For 11 crystals of two elements, the density and volume per atom listed in the table are results of calculations carried out with the unnamed plane-wave code at the HSE03 level. Mean atomic masses are included for reference and follow from the formulas rather than from any calculation.

| crystal | mean atomic mass (u) | density (g/cm³) | volume per atom (Å³) |
|---|---|---|---|
| Ti4W5 (P-3m1) | 123.41 | 12.8 | 15.99 |
| WMo3 (Immm) | 117.92 | 12.6 | 15.53 |
| In7Ag (P-6m2) | 113.95 | 7.4 | 25.69 |
| InAg (Pmma) | 111.34 | 8.9 | 20.79 |
| NbMo3 (Immm) | 95.19 | 9.9 | 15.95 |
| VMo3 (Immm) | 84.70 | 9.5 | 14.80 |
| Al2Ir (P-62m) | 82.06 | 9.5 | 14.40 |
| ZnSe (rock salt) | 72.18 | 6.3 | 19.01 |
| AlAg (CsCl type) | 67.43 | 6.6 | 16.88 |
| AuSi4 (Ccce) | 61.86 | 6.4 | 16.12 |
| CoSi2 (fluorite) | 38.37 | 5.1 | 12.41 |

At one end of the range of volumes per atom stands In7Ag with 25.69 Å³, at the other CoSi2 with 12.41 Å³. The mean atomic masses do not follow the volumes per atom in any recognisable way across these crystals.